## Maximum atomic spin moment and maximum gap near the Fermi level of point defects in crystals that contain oxygen

The maximum atomic spin moment and maximum gap near the Fermi level given below were computed for 14 point defects in crystals that contain oxygen at the SCAN level, with VASP 6.6.1 used for all runs. Prior to these calculations, the geometries were relaxed using another method, r2SCAN.

| crystal | crystal structure | defect | max. spin moment of an atom (μB) | max. gap near the Fermi level (eV) |
|---|---|---|---|---|
| Al2SiO5 | P-1 | Mg-doped, cell of 32 atoms | 0.12 | 6.401 |
| Al2O3 | R-3 | Al vacancy (site 3 of 3), cell of 39 atoms | 0.59 | 5.777 |
| MgO | rock salt | far pair of N dopants, cell of 32 atoms | 0.53 | 4.483 |
| ZrSi3O8 | Cmmm | Si vacancy (site 2 of 2), cell of 23 atoms | 0.65 | 3.843 |
| CaH2CClO3 | C2/m | Sc-doped, cell of 32 atoms | 0.15 | 3.151 |
| LaVO4 | I4_1/amd | 25% W | 0.30 | 3.094 |
| ZrO2 | Pca2_1 | Zr vacancy, cell of 23 atoms | 0.78 | 2.835 |
| Mg2SiO4 | Cmc2_1 | Sb-doped, cell of 42 atoms | 0.24 | 2.336 |
| ZnGa2O4 | spinel | Ga vacancy, cell of 27 atoms | 0.41 | 2.087 |
| NaReO4 | I4_1/a | 12.5% N | 0.53 | 2.008 |
| TiO2 | P2_1/c | Ti vacancy, cell of 23 atoms | 0.74 | 1.239 |
| SiGe3O8 | Cmmm | As-doped, cell of 24 atoms | 0.33 | 0.830 |
| Ca2PbO4 | Pbam | Pb vacancy, cell of 27 atoms | 0.70 | 0.763 |
| BiSbO4 | Cmmm | N-doped, cell of 24 atoms | 0.29 | 0.719 |

In terms of maximum gap near the Fermi level, Mg-doped Al2SiO5 comes out on top with 6.401 eV, and N-doped BiSbO4 at the bottom with 0.719 eV. No consistent tendency linking maximum gap near the Fermi level to maximum atomic spin moment can be made out from these data.